For 10 point defects in crystals that contain nitrogen, the density of states near the Fermi level, distance to the site's neighbours and change in volume per atom given below were calculated with LAK in VASP.

```
crystal,crystal structure,defect,DOS within 0.4 eV of the Fermi level (states/eV per atom),mean distance to neighbours (Å),change in volume (%)
ZrHf2C2N,P3m1,"25% Sn, +2.4% biaxial strain in the (0001) plane",0.210,2.3803,0.241
Zr2Hf3N5,R-3m,20% O,0.336,2.3451,0.521
TiN,rock salt,12.5% Pd,0.520,2.2906,3.219
MoN,P6_3mc,12.5% Ir,0.343,2.2883,1.152
Hf2CN,P4/mmm,25% S,0.230,2.4707,5.729
ZrN,NiAs type,25% Hf,0.275,2.2837,-1.266
Zr5HfN6,P-6m2,16.7% B,0.329,2.3444,3.469
WN,WC type,12.5% B,0.447,2.2013,0.920
HfTi5N6,P2/m,10% W,0.395,2.1856,0.233
Hf2Ti3N5,C2/m,25% Zr,0.381,2.2512,0.495
```

The lowest density of states near the Fermi level, 0.210 states/eV per atom, belongs to ZrHf2C2N with 25% Sn, and the highest, 0.520 states/eV per atom, to TiN with 12.5% Pd. Ordered by density of states near the Fermi level, the crystals fall roughly into the reverse order of distance to the site's neighbours. One departure from this trend concerns TiN with 12.5% Pd and Hf2Ti3N5 with 25% Zr. Although the density of states near the Fermi level of TiN with 12.5% Pd is higher (0.520 states/eV per atom versus 0.381 states/eV per atom), its distance to the site's neighbours is larger (2.2906 Å versus 2.2512 Å). Crystals that contain titanium, 3 in number, average 0.432 states/eV per atom in density of states near the Fermi level, while the remainder average 0.310 states/eV per atom.